Computed minimum direct gap, surface energy and electron affinity for films that contain oxygen

For 8 films that contain oxygen, the minimum direct gap, surface energy and electron affinity were calculated with PBEsol using VASP 6.6.1 and are given below.

| crystal | crystal structure | film | minimum direct gap (eV) | surface energy (J/m²) | electron affinity (eV) |
|---|---|---|---|---|---|
| CdO(11-20) | wurtzite | 5.5 Å | 0.9 | 0.87 | 4.966 |
| LaCuTeO(100) | P4/nmm | 10.3 Å | 1.1 | 0.70 | 2.077 |
| MgZn3O4(11-20) | R3m | 6.4 Å | 1.7 | 1.14 | 4.087 |
| ScGaO3(10-10) | P6_3/mmc | 5.7 Å | 2.0 | 0.88 | 4.402 |
| ZrHfO4(001) | P2/c | 10.6 Å | 3.3 | 1.29 | 2.640 |
| La2MgTiO6(11-20) | R-3 | 5.6 Å | 3.5 | 1.03 | 2.398 |
| LiAlO2(11-20) | R-3m | 14.0 Å | 3.6 | 2.21 | 2.215 |
| Sc2TiSiO7(010) | Cm | 13.0 Å | 3.8 | 1.28 | 2.496 |

LiAlO2(11-20) shows the highest surface energy in the table, 2.21 J/m², while LaCuTeO(100) shows the lowest, 0.70 J/m². In general, the minimum direct gap is larger where the surface energy is higher. CdO(11-20) and LaCuTeO(100) run against this tendency. The surface energy is 0.87 J/m² for CdO(11-20) and 0.70 J/m² for LaCuTeO(100), but the minimum direct gap of CdO(11-20), 0.9 eV, is smaller than that of LaCuTeO(100), 1.1 eV.